## Computed net spin moments per atom for a set of crystals that contain nickel

We calculate the net spin moments per atom of 12 crystals that contain nickel with LDA, using VASP, and collect the results in the table below. You start from structures that were already relaxed with PBEsol. The column with the mean atomic mass follows from the formula and does not depend on the calculations.

\begin{tabular}{lrr}
\hline
crystal & net moment per atom (μB) & mean atomic mass (u) \\
\hline
FeNi (P4/mmm) & 1.5 & 57.27 \\
FeCo2Ni3 (C2/m) & 1.3 & 58.30 \\
MnFe2Ni8Pt (Pmm2) & 1.2 & 69.27 \\
Fe2Ni4PdPt (Pmmm) & 1.1 & 81.00 \\
CoNiPd2 (R3m) & 0.8 & 82.62 \\
CoNiPd4 (P4/nmm) & 0.7 & 90.55 \\
Ni7Pt (C2/m) & 0.6 & 75.74 \\
Cr3Fe3Ni2C2 (P-4m2) & 0.5 & 46.49 \\
NiCu3Pt (R3m) & 0.1 & 88.88 \\
Hf2CoNiSi2 (R3m) & 0.0 & 88.46 \\
LiNiO2 (I4\_1/amd) & 0.0 & 24.41 \\
Co3NiSiSn (P3m1) & 0.0 & 63.71 \\
\hline
\end{tabular}

The 5 crystals that contain iron have a mean net spin moment per atom of 1.1 μB. The others average 0.3 μB. Knowing the mean atomic mass of a crystal here tells you little about its net spin moment per atom.